We calculate the density of states near the Fermi level, substitution energy and change in volume per atom of 19 phosphorus-doped crystals with r2SCAN, using the unnamed plane-wave code, and collect the results in the table below.

```
crystal,crystal structure,defect,DOS within 0.4 eV of the Fermi level (states/eV per atom),substitution energy (eV),change in volume (%)
RuO2,P4_2/mnm,"P-doped, cell of 24 atoms",0.59,3.6,4.45
RuO3,P6_322,"P-doped, cell of 24 atoms",0.48,-3.0,4.17
Hf2Ti4C3N3,Cm,"P-doped, cell of 24 atoms",0.33,1.5,4.12
Ti3AlC,Pm-3m,"P-doped, cell of 35 atoms",0.70,1.7,3.44
Zr4HfC2N3,Cm,"P-doped, cell of 30 atoms",0.25,1.4,2.87
ThB2C,R-3m,"P-doped, cell of 24 atoms",0.31,0.9,2.71
Nb4CN2,I-4m2,"P-doped, cell of 35 atoms",0.45,2.9,2.68
ZrHf2Ta3N6,P3m1,"P-doped, cell of 48 atoms",0.28,3.7,2.17
TiNbS4,Cmmm,"P-doped, cell of 24 atoms",0.32,1.4,1.40
Ti5Se4,I4/m,"P-doped, cell of 27 atoms",0.78,0.3,-0.17
Si3C,Imm2,"P-doped, cell of 32 atoms",0.12,1.0,-0.22
Ti3Se4,P6_3/m,"P-doped, cell of 28 atoms",0.60,0.9,-0.39
InAs,rock salt,"P-doped, cell of 32 atoms",0.52,0.1,-0.61
Sb3Te2,R-3m,"P-doped, cell of 65 atoms",0.50,1.1,-1.04
ZrTe,WC type,"P-doped, cell of 36 atoms",0.29,-0.5,-1.14
PdTe,NiAs type,"P-doped, cell of 32 atoms",0.49,0.6,-1.49
Si2Ge5Sn,P3m1,"P-doped, cell of 32 atoms",0.12,0.1,-1.77
GeSn6C5,P3m1,"P-doped, cell of 36 atoms",0.14,-1.1,-1.99
GaTe,rock salt,"P-doped, cell of 32 atoms",0.36,0.6,-2.01
```

Across the table, change in volume per atom and density of states near the Fermi level vary without a clear pattern between them. A mean density of states near the Fermi level of 0.55 states/eV per atom holds for the 5 crystals that contain titanium, against 0.35 states/eV per atom for the remaining ones. Defect energies on this page are for neutral defects, with atoms exchanged with the pure elements.